Data set of crystals of space group R-3m: formation energy, mean nearest-neighbour distance and density

Here you will find 17 crystals of space group R-3m, each with its formation energy, mean nearest-neighbour distance and density. None of these values are measured. They come from PET-OMat-S calculations run in UPET 0.3.1.

| crystal | formation energy (eV/atom) | mean nearest-neighbour distance (Å) | density (g/cm³) |
|---|---|---|---|
| MgZr | 0.068 | 3.088 | 4.248 |
| CdPb3Se4 | −0.539 | 3.025 | 7.687 |
| GaAgTe2 | −0.136 | 2.924 | 7.112 |
| HfAu3 | −0.370 | 2.862 | 17.083 |
| Li5Sn2 | −0.412 | 2.789 | 3.561 |
| Nb2Mo3 | −0.094 | 2.760 | 9.420 |
| AuSbS2 | 0.013 | 2.749 | 7.558 |
| Al2AsP | −0.268 | 2.566 | 3.802 |
| HfNi3 | −0.530 | 2.535 | 11.470 |
| Hf2NiRuSi2 | −0.350 | 2.519 | 9.103 |
| Ni4Rh | 0.052 | 2.494 | 9.646 |
| Zr2PN | −1.478 | 2.411 | 6.200 |
| Zr2Nb2WC5 | −0.539 | 2.257 | 8.595 |
| Ta2Nb2WC5 | −0.416 | 2.217 | 11.784 |
| Nb3CrN4 | −0.791 | 2.162 | 7.694 |
| ScAl4Ga3N8 | −0.854 | 2.073 | 5.272 |
| CaSnN2 | 0.042 | 2.055 | 3.935 |

The density ranges from 3.561 g/cm³ for Li5Sn2 to 17.083 g/cm³ for HfAu3. We see no clear connection between the formation energy and the density of these crystals. Averaging the density over the 3 crystals that contain hafnium gives 12.552 g/cm³. The same average over the other crystals gives 6.894 g/cm³.